**Worked example: density, minimum direct gap and effective hole mass of crystals that contain zinc**

Let us work through a set of 12 crystals that contain zinc. Their density, minimum direct gap and effective hole mass were calculated with the unnamed plane-wave code at the r2SCAN level and are listed below. Note the difference in kind here: the mean atomic mass comes from the formula alone, not from the calculations.

```
crystal,structure,density (g/cm³),minimum direct gap (eV),hole mass (mₑ),mean atomic mass (u)
Zn2HgTe3,P1,7.109,0.6,0.3,119.0
ZnCdTe2,P-4m2,5.655,1.3,0.2,108.2
Zn3Cd2Te3Se2,R3m,5.562,0.7,0.3,96.2
Zn2Pb2SeS3,P3m1,5.538,1.4,0.7,90.0
Zn3HgSe2S2,P3m1,5.681,1.2,0.3,77.3
Zn3Cd2SeS4,I-4m2,4.671,1.8,0.4,62.8
Zn3CdO4,R3m,6.047,0.5,0.4,46.6
HfTiZn2O6,R3,6.932,3.6,2.3,45.3
ZnGeO2,R-3m,6.186,0.9,0.7,42.5
CsLiZnF4,P4/mmm,4.133,6.0,1.7,40.2
MgZn7O8,Amm2,5.366,1.4,0.6,38.1
ZnSiO3,Ibam,3.374,4.2,1.6,28.3
```

If we sort by effective hole mass, HfTiZn2O6 comes out on top with 2.3 mₑ and ZnCdTe2 ends up last with 0.2 mₑ. Now compare effective hole mass with mean atomic mass. On the whole, the crystals with a larger effective hole mass are the ones whose mean atomic mass is lower. A departure from this is found for Zn2Pb2SeS3 and Zn3CdO4. Although the effective hole mass of Zn2Pb2SeS3 is larger (0.7 mₑ versus 0.4 mₑ), its mean atomic mass is higher (90.0 u versus 46.6 u). The 4 crystals that contain cadmium have a mean effective hole mass of 0.3 mₑ. For the others, the mean is 1.0 mₑ.